Calculated density of states near the Fermi level and change in volume per atom for point defects in crystals that contain nickel

This table holds density of states near the Fermi level and change in volume per atom for 13 point defects in crystals that contain nickel. The values come from r2SCAN+rVV10 calculations run in VASP.

| crystal | crystal structure | defect | DOS within 0.4 eV of the Fermi level (states/eV per atom) | change in volume (%) |
|---|---|---|---|---|
| NiTeSe | P3m1 | Fe-doped, cell of 27 atoms | 0.484 | 1.173 |
| NiPS3 | C2/m | 25% Mg | 0.019 | 2.748 |
| Zr2Ni | I4/mcm | 25% Pt | 1.052 | 2.966 |
| Zn4Ni3Cu | I4/mmm | 16.7% Ag, +1.6% biaxial strain in the (001) plane | 0.391 | 3.460 |
| LaNi2P2 | I4/mmm | 25% S | 0.637 | 4.911 |
| Ni3PtSi4 | Pmc2_1 | 12.5% Sn | 0.260 | 4.465 |
| CoNiRu | P3m1 | 25% Au | 1.061 | 2.922 |
| MgNi | CsCl type | Pt-doped, cell of 32 atoms | 0.441 | 0.935 |
| NiPtSi2 | Pmn2_1 | 25% In | 0.351 | 10.485 |
| Ni11Ge2Te4 | P4mm | 25% S | 0.612 | −4.350 |
| Co4NiSi10 | C2/m | 25% Pt | 0.208 | 4.869 |
| CoNi2PtSi4 | Pm | 25% Ga | 0.335 | 2.578 |
| Fe3Co2Ni7 | Pmm2 | 14.3% Pt | 0.584 | 4.471 |

In this table, the density of states near the Fermi level and the change in volume per atom are not related in any clear way. Averaged over the 4 crystals that contain silicon, the density of states near the Fermi level is 0.288 states/eV per atom, against 0.587 states/eV per atom for the rest. The highest density of states near the Fermi level in the table belongs to CoNiRu with 25% Au, at 1.061 states/eV per atom. At the other end is NiPS3 with 25% Mg, with 0.019 states/eV per atom.